**Table of change in volume per atom, substitution energy and maximum atomic spin moment for gallium-doped crystals**

The values in this table are calculated change in volume per atom, substitution energy and maximum atomic spin moment for 6 gallium-doped crystals, obtained with PBEsol as implemented in VASP 6.6.1.

```
crystal    crystal structure                      defect  change in volume (%)  substitution energy (eV)  max. spin moment of an atom (μB)
FeCu2GeS4              I-42m  Ga-doped, cell of 32 atoms                 -0.03                      -0.8                             3.048
TiO2                   Fd-3m  Ga-doped, cell of 24 atoms                  0.15                       6.2                             0.091
AlFeCo2              Heusler  Ga-doped, cell of 32 atoms                  0.25                      -0.4                             2.707
LaCrO3                  R-3c  Ga-doped, cell of 40 atoms                  0.45                       0.5                             2.578
HfCoNiSi2              I-4m2  Ga-doped, cell of 25 atoms                  1.78                       1.1                             0.159
Si3N4                  I-43d  Ga-doped, cell of 28 atoms                  2.08                       3.1                             0.070
```

At 6.2 eV, the substitution energy of Ga-doped TiO2 is the highest in the table. The lowest is that of Ga-doped FeCu2GeS4, at -0.8 eV. Crystals with a higher substitution energy mostly have a smaller maximum atomic spin moment. Ga-doped TiO2 departs from this pattern relative to Ga-doped Si3N4. Its substitution energy is higher, 6.2 eV against 3.1 eV, while its maximum atomic spin moment is larger, 0.091 μB against 0.070 μB.